# Results for crystals that contain carbon: mean nearest-neighbour distance and effective electron mass

Using the unnamed code at the PBE level, the mean nearest-neighbour distance and effective electron mass were computed for 7 crystals that contain carbon, and the table below reports them. The mean atomic mass is not a calculated result. It follows directly from the chemical formula.

| crystal | structure | mean nearest-neighbour distance (Å) | electron mass (mₑ) | mean atomic mass (u) |
|---|---|---|---|---|
| ZrSi4C5 | R3m | 1.929 | 0.305 | 26.4 |
| Si4GeC5 | P3m1 | 1.904 | 0.371 | 24.5 |
| Si4Ge3CO16 | C2 | 1.596 | 0.593 | 24.9 |
| GeSnC2 | P6_3mc | 2.045 | 0.146 | 53.8 |
| Si6SnC7 | R3m | 1.906 | 0.439 | 26.5 |
| Sn2CO6 | C222 | 1.641 | 0.404 | 38.4 |
| SnC | P6_3mc | 2.201 | 0.072 | 65.4 |

Of the crystals in the table, Si4Ge3CO16 has the largest effective electron mass, at 0.593 mₑ, and SnC the smallest effective electron mass, at 0.072 mₑ. Comparing the columns shows that a smaller effective electron mass mostly accompanies a larger mean nearest-neighbour distance, even if the pattern has exceptions. The comparison between Si6SnC7 and Si4GeC5 departs from this pattern, since Si6SnC7 has the larger mean nearest-neighbour distance, 1.906 Å against 1.904 Å, while its effective electron mass is larger, 0.439 mₑ against 0.371 mₑ. For the 4 entries that contain silicon, the effective electron mass averages 0.427 mₑ, compared with 0.207 mₑ for all other entries.